### Shear modulus, formation energy and density of crystals that contain cadmium

This table holds shear modulus, formation energy and density for 7 crystals that contain cadmium. The calculations used PET-OMAD-S as implemented in UPET.

| crystal | structure | shear modulus (GPa) | formation energy (eV/atom) | density (g/cm³) |
|---|---|---|---|---|
| ZnCd3Te4 | Pm-3m | 21.81 | -0.22 | 7.28 |
| CdHg3S4 | Cm | 13.98 | -0.30 | 6.95 |
| Cd4Te3Se | Amm2 | 13.56 | -0.41 | 5.79 |
| Cd8Te6SeS | Cm | 13.45 | -0.42 | 5.73 |
| Zn2Cd3Se3S2 | Cm | 20.56 | -0.64 | 5.26 |
| Zn3Cd3TeS5 | P3m1 | 19.38 | -0.63 | 4.87 |
| MgCdSeS | Cm | 15.10 | -0.95 | 4.06 |

We see no clear link between the density and the shear modulus here. Of the crystals, 3 contain zinc. Their mean shear modulus is 20.58 GPa, against 14.02 GPa for the others. Of all crystals here, ZnCd3Te4 has the highest shear modulus (21.81 GPa) and Cd8Te6SeS the lowest shear modulus (13.45 GPa).